### Table of maximum gap near the Fermi level and maximum atomic spin moment for a set of hydrogen interstitials in crystals that contain nitrogen

This report covers 6 hydrogen interstitials in crystals that contain nitrogen. Their maximum gap near the Fermi level and maximum atomic spin moment were obtained from r2SCAN calculations carried out in VASP and are given in the following table. Structural relaxation had been carried out in advance with PBEsol, and the resulting geometries were used as given.

```
crystal     crystal structure                                                                     defect  max. gap near the Fermi level (eV)  max. spin moment of an atom (μB)
Al3BN4                  P-42m  H interstitial, +2.4% biaxial strain in the (001) plane, cell of 33 atoms                                1.97                             0.211
AlN                  P6_3/mmc                                           H interstitial, cell of 49 atoms                                2.08                             0.251
Mg4Si3SnN8                P-4                                           H interstitial, cell of 33 atoms                                2.26                             0.252
AlBN2                    P3m1   H interstitial, −1% biaxial strain in the (0001) plane, cell of 37 atoms                                1.99                             0.294
BN                   wurtzite                                           H interstitial, cell of 37 atoms                                2.97                             0.368
ScAl2GaN4                  Pm    H interstitial, +3% biaxial strain in the (010) plane, cell of 33 atoms                                2.50                             0.387
```

The largest maximum gap near the Fermi level in the table belongs to the H interstitial in BN (2.97 eV), the smallest to the H interstitial in Al3BN4 (1.97 eV). Where the maximum gap near the Fermi level is larger, the maximum atomic spin moment is usually larger too. This does not hold for the H interstitial in AlN and the H interstitial in AlBN2. The maximum gap near the Fermi level is 2.08 eV for the H interstitial in AlN and 1.99 eV for the H interstitial in AlBN2, while the maximum atomic spin moment is 0.251 μB and 0.294 μB, so the maximum atomic spin moment of the H interstitial in AlN is smaller. The H interstitial in Al3BN4 and the H interstitial in AlBN2 show that a similar maximum gap near the Fermi level need not imply a similar maximum atomic spin moment: their maximum gaps near the Fermi level are 1.97 eV and 1.99 eV, their maximum atomic spin moments 0.211 μB and 0.294 μB.